**Point defects in crystals that contain sulfur, defect formation energy and density of states near the Fermi level**

For 11 point defects in crystals that contain sulfur I calculated the defect formation energy and density of states near the Fermi level with PBEsol, using GPAW 26.7.0. The results are in the table below.

```
crystal    crystal structure                                      defect  defect formation energy (eV)  DOS within 0.4 eV of the Fermi level (states/eV per atom)
KCu4S3                P4/mmm            H interstitial, cell of 33 atoms                         0.497                                                      0.397
Nb2CS               P6_3/mmc           C-on-S antisite, cell of 32 atoms                         2.098                                                      0.411
Ti4BS2N                P-3m1                 B vacancy, cell of 31 atoms                         1.725                                                      0.400
Mg5TeS4                 R-3m  Mg vacancy (site 3 of 3), cell of 29 atoms                         3.074                                                      0.171
ZnCu2PbS4                I-4                Zn vacancy, cell of 31 atoms                         2.347                                                      0.392
Pd3Bi2S2                R-3m         Bi-on-Pd antisite, cell of 28 atoms                         1.987                                                      0.451
Zr2CS               P6_3/mmc           C-on-S antisite, cell of 32 atoms                         3.889                                                      0.244
HfSnSe2S2                  –   Sn-on-S antisite, sheet, cell of 36 atoms                         1.206                                                      0.120
Ta3SnS6             P6_3/mcm  Ta vacancy (site 2 of 2), cell of 39 atoms                         5.326                                                      0.351
CdCu3S4                 P3m1  Cu vacancy (site 2 of 3), cell of 31 atoms                         2.023                                                      0.687
TaTeS                  F-43m                Ta vacancy, cell of 23 atoms                         2.464                                                      0.512
```

In this set, density of states near the Fermi level and defect formation energy do not seem to be related in any clear way. I treat the defects as neutral, with energies given for atoms exchanged with the pure elements.